Maximum atomic spin moment and gap between filled and empty levels for point defects in crystals that contain gallium

The data set covers 8 point defects in crystals that contain gallium. For each crystal it gives maximum atomic spin moment and gap between filled and empty levels, calculated with r2SCAN using the unnamed code. Before these calculations, all structures had been relaxed with PBE.

| crystal | crystal structure | defect | max. spin moment of an atom (μB) | gap between filled and empty levels (eV) |
|---|---|---|---|---|
| LuGaIn2O6 | R3 | N-doped, cell of 40 atoms | 0.644 | 1.462 |
| Y2AlGa2InN6 | P1 | Y vacancy (site 1 of 2), cell of 35 atoms | 0.615 | 0.330 |
| AlGa3O6 | Cm | Al vacancy, cell of 39 atoms | 0.607 | 0.312 |
| AlGaGeO5 | Pc | Al vacancy (5-fold site), cell of 31 atoms | 0.564 | 0.244 |
| AlGaCu2O4 | P-3m1 | Hg-doped, cell of 32 atoms | 0.155 | 0.028 |
| GaB5As6 | Cm | As vacancy (site 4 of 6), cell of 35 atoms | 0.300 | 0.000 |
| YAlGaN3 | Cm | Zn-doped, cell of 36 atoms | 0.269 | 0.000 |
| GaInO3 | C2/m | Zn-doped, cell of 30 atoms | 0.225 | 0.000 |

A larger gap between filled and empty levels tends to go with a larger maximum atomic spin moment. Hg-doped AlGaCu2O4 and the As vacancy in GaB5As6 run against this tendency. The gap between filled and empty levels of Hg-doped AlGaCu2O4 is larger, at 0.028 eV against 0.000 eV. Yet its maximum atomic spin moment is smaller, at 0.155 μB against 0.300 μB.